Listed below are 10 crystals that contain silicon together with their minimum optical phonon frequency, Poisson's ratio and Young's modulus, as calculated in UPET 0.3.1 at the PET-OMAD-S level.

| crystal | structure | min. optical phonon at Γ (cm⁻¹) | Poisson's ratio | Young's modulus (GPa) |
|---|---|---|---|---|
| VW2Si4Ge2 | C2/m | 145 | 0.1927 | 353.9 |
| HfTi3Si8 | Amm2 | 155 | 0.2080 | 232.0 |
| BaSi2 | CdI2 type | 140 | 0.2335 | 83.2 |
| TaSi5C6 | R3 | 143 | 0.2403 | 315.1 |
| ZrTiV2Si4 | Pm | 160 | 0.2406 | 243.5 |
| Ti4Al3Si | Cmmm | 128 | 0.2660 | 164.4 |
| Si5Sn2Pb | Cmm2 | 43 | 0.3074 | 70.4 |
| ZrTiSi2 | Pmmm | 95 | 0.3258 | 129.8 |
| ZrNbSi2 | Pmmm | -87 | 0.3448 | 139.3 |
| SiPb3 | P-4m2 | 25 | 0.3619 | 29.2 |

For the minimum optical phonon frequency, the extremes are ZrTiV2Si4 (160 cm⁻¹) and ZrNbSi2 (-87 cm⁻¹), the former being the highest and the latter the lowest. The minimum optical phonon frequency and the Poisson's ratio tend to move in opposite directions: a higher minimum optical phonon frequency mostly goes with a lower Poisson's ratio. Compare ZrTiV2Si4 with VW2Si4Ge2. The minimum optical phonon frequency is 160 cm⁻¹ for ZrTiV2Si4 and 145 cm⁻¹ for VW2Si4Ge2, so ZrTiV2Si4 has the higher minimum optical phonon frequency, but its Poisson's ratio is higher: 0.2406 against 0.1927. Imaginary frequencies are written as negative numbers in this table. Such a frequency indicates that the structure, as set up here, is not stable.